### Computed change in volume per atom and distance to the site's neighbours for a set of nitrogen-doped crystals that contain oxygen

The table below lists the change in volume per atom and distance to the site's neighbours of 9 nitrogen-doped crystals that contain oxygen. All values were calculated with PBE in Quantum ESPRESSO 7.5.

| crystal | crystal structure | defect | change in volume (%) | mean distance to neighbours (Å) |
|---|---|---|---|---|
| ZrTiO4 | Pmc2_1 | N-doped, cell of 24 atoms | 1.250 | 2.042 |
| Nb2O5 | C2/c | N-doped, cell of 28 atoms | 0.938 | 1.909 |
| ZrHfO4 | P-4m2 | N-doped, cell of 24 atoms | 0.723 | 2.097 |
| KLaTi2O6 | Amm2 | N-doped, cell of 30 atoms | 0.646 | 1.960 |
| GeO2 | P3_121 | N-doped, cell of 27 atoms | 0.441 | 1.853 |
| ZrNbO4 | P-4m2 | N-doped, cell of 24 atoms | 0.412 | 1.973 |
| TiIrO4 | Cmmm | N-doped, cell of 24 atoms | 0.400 | 1.952 |
| KPd2O3 | R-3m | N-doped, cell of 24 atoms | 0.154 | 1.983 |
| Zr3O | R-3c | N-doped, cell of 32 atoms | 0.116 | 2.250 |

We find no clear connection between change in volume per atom and distance to the site's neighbours among these crystals. Among these crystals, the change in volume per atom is largest for N-doped ZrTiO4 and smallest for N-doped Zr3O, with values of 1.250 % and 0.116 % respectively.